Data: volume per atom and effective electron mass of crystals that contain scandium

For each of 9 crystals that contain scandium, the table gives volume per atom and effective electron mass. These are SCAN results obtained with VASP.

| crystal | volume per atom (Å³) | electron mass (mₑ) |
|---|---|---|
| LaScO3 (P3m1) | 13.803 | 1.03 |
| ScAl2BiO6 (R3) | 10.351 | 0.59 |
| LaScO3 (R-3c) | 13.288 | 1.16 |
| LuSc2AlO6 (P-6m2) | 11.935 | 0.59 |
| LuScAl2S6 (P2_1/c) | 19.898 | 1.32 |
| ScAlIn2O6 (Cm) | 11.812 | 0.32 |
| Sc3Al3Ga2N8 (Pm) | 12.005 | 0.31 |
| ScInN2 (R-3m) | 11.979 | 0.72 |
| ScAlN2 (P4/mmm) | 10.026 | 0.28 |

Volume per atom and effective electron mass tend to rise together: where volume per atom is larger, effective electron mass is mostly larger. The tendency does not hold for Sc3Al3Ga2N8 and ScAl2BiO6. Although the volume per atom of Sc3Al3Ga2N8 (12.005 Å³) is larger than that of ScAl2BiO6 (10.351 Å³), its effective electron mass (0.31 mₑ) is smaller than that of ScAl2BiO6 (0.59 mₑ). Volume per atom: maximum 19.898 Å³ (LuScAl2S6), minimum 10.026 Å³ (ScAlN2).